The values in the table were obtained from LDA calculations in PySCF and cover the effective electron mass, effective hole mass and minimum direct gap of 7 crystals of space group Fm-3m. The calculations started from crystal structures that had been relaxed with PBEsol. The column for mean atomic mass was filled in from the formulas, not from the calculations.

```
crystal     electron mass (mₑ)  mean atomic mass (u)  hole mass (mₑ)  minimum direct gap (eV)
Cs2AgAsCl6                 0.3                  66.1             0.4                      2.1
Cs2AgSbCl6                 0.3                  70.8             0.3                      2.2
Cs2LaAgCl6                 0.4                  72.5             0.8                      3.7
Cs2AgPCl6                  0.3                  61.7             0.3                      1.9
Ba2AlSbO6                  0.2                  51.9             0.9                      1.2
Cs2AgBiCl6                 0.4                  79.5             0.4                      2.5
Ca2AlSbO6                  0.3                  32.5             0.9                      2.4
```

Crystals with a larger effective electron mass mostly had a larger minimum direct gap as well. The minimum direct gap ranged from 1.2 eV for Ba2AlSbO6 to 3.7 eV for Cs2LaAgCl6, so these two crystals had the smallest and the largest minimum direct gap in the set. The minimum direct gap increased step by step along Cs2AgPCl6 1.9 eV, Cs2AgAsCl6 2.1 eV, Cs2AgSbCl6 2.2 eV, Cs2AgBiCl6 2.5 eV, where only one element changed, going down its group.